**Density, volume per atom and formation energy of crystals of space group P4/mmm that contain oxygen**

We calculated the density, volume per atom and formation energy of 17 crystals of space group P4/mmm that contain oxygen with AM05 in SIESTA. The results are collected in the table below. The mean atomic mass in the table is not a result of the calculations. It follows directly from the chemical formula.

```
crystal     density (g/cm³)  mean atomic mass (u)  volume per atom (Å³)  formation energy (eV/atom)
CaCuO2                4.842                  33.9                  11.6                      −1.894
Sr2ZrTiO6             5.192                  41.0                  13.1                      −3.290
Sr2InAgO4             5.379                  57.7                  17.8                      −1.821
ZrGe2SnO6             5.571                  45.1                  13.4                      −1.547
LiInO                 5.645                  45.9                  13.5                      −1.145
Sr2TiSnO6             5.693                  43.8                  12.8                      −2.751
Sr2ZrSnO6             5.730                  48.1                  13.9                      −2.799
Sr2TlAgO4             5.971                  68.9                  19.2                      −1.440
CaTi2PbO6             6.168                  43.9                  11.8                      −2.782
Ba2TiNbO6             6.440                  51.1                  13.2                      −3.149
BaSr2Sn3O9            6.461                  54.2                  13.9                      −2.280
Ba2ZrSnO6             6.636                  58.1                  14.5                      −2.851
Ba2LaTaO6             6.973                  69.1                  16.4                      −3.010
Al2SnPbO6             7.535                  47.6                  10.5                      −1.990
CdCuO2                7.627                  52.0                  11.3                      −0.806
ZrTiPb2O6             8.095                  64.9                  13.3                      −2.407
Pt2SeO               13.162                 121.3                  15.3                       0.533
```

Of all crystals in the table, Sr2TlAgO4 has the largest volume per atom and Al2SnPbO6 the smallest. The table shows a tendency for the mean atomic mass to increase with the volume per atom. Some crystals do not fit this tendency. The tendency does not hold for Sr2ZrTiO6 and Al2SnPbO6. For Sr2ZrTiO6, the volume per atom is 13.1 Å³ and the mean atomic mass is 41.0 u. For Al2SnPbO6, they are 10.5 Å³ and 47.6 u. So Sr2ZrTiO6 has the larger volume per atom but the lower mean atomic mass. For the 3 crystals that contain lead, the mean volume per atom is 11.9 Å³, compared with 14.3 Å³ for the others.